# Computed formation energy and band gap of crystals of space group Pnma that contain chlorine

For 7 crystals of space group Pnma that contain chlorine, I calculated the formation energy and band gap with PBE, using GPAW. The values are collected below.

```
crystal	formation energy (eV/atom)	band gap (eV)
HgSbS2Cl	-0.379	1.058
BiSeCl	-0.696	1.548
Cs3ClO	-1.393	1.598
CdSbS2Cl	-0.603	1.627
CsPbCl3	-1.572	3.283
KCdCl3	-1.507	3.563
BaCl2	-2.601	5.120
```

The formation energy and the band gap broadly move in opposite directions. Crystals with a higher formation energy mostly have a smaller band gap. An exception is CdSbS2Cl: its formation energy (-0.603 eV/atom) is higher than that of BiSeCl (-0.696 eV/atom), yet its band gap (1.627 eV) is larger than that of BiSeCl (1.548 eV). HgSbS2Cl shows the smallest band gap (1.058 eV), and BaCl2 the largest (5.120 eV).

The band gaps from PBE are, as a rule, underestimates of the measured values.